Table of ionisation energy, mean nearest-neighbour distance and surface energy for films that contain oxygen

The ionisation energy, mean nearest-neighbour distance and surface energy were calculated for 7 films that contain oxygen. The method is PBE. The program is Quantum ESPRESSO 7.5.

| crystal | crystal structure | film | ionisation energy (eV) | mean nearest-neighbour distance (Å) | surface energy (J/m²) |
|---|---|---|---|---|---|
| CaHfO2F2(11-20) | R3m | 7.4 Å | 5.682 | 2.09 | 0.7 |
| MgZnO2(110) | P4/mmm | 4.3 Å | 4.662 | 2.13 | 0.7 |
| PbSbAsO6(11-20) | P312 | 5.2 Å | 6.712 | 1.89 | 0.5 |
| HfTiO4(001) | C2/m | 13.1 Å | 6.684 | 1.91 | 0.5 |
| HfO2(100) | P4_2/nmc | 7.2 Å | 5.869 | 2.02 | 1.0 |
| ZrHfO4(001) | P2_1/c | 8.1 Å | 6.310 | 2.03 | 1.4 |
| MgPbO2(100) | P4/nmm | 6.4 Å | 5.500 | 2.07 | 0.6 |

The ionisation energy and the mean nearest-neighbour distance tend to move in opposite directions. A higher ionisation energy mostly goes with a smaller mean nearest-neighbour distance. One exception is CaHfO2F2(11-20). It has a higher ionisation energy than MgPbO2(100) (5.682 eV against 5.500 eV), but a larger mean nearest-neighbour distance (2.09 Å against 2.07 Å). The mean nearest-neighbour distance ranges from 1.89 Å for PbSbAsO6(11-20) to 2.13 Å for MgZnO2(110).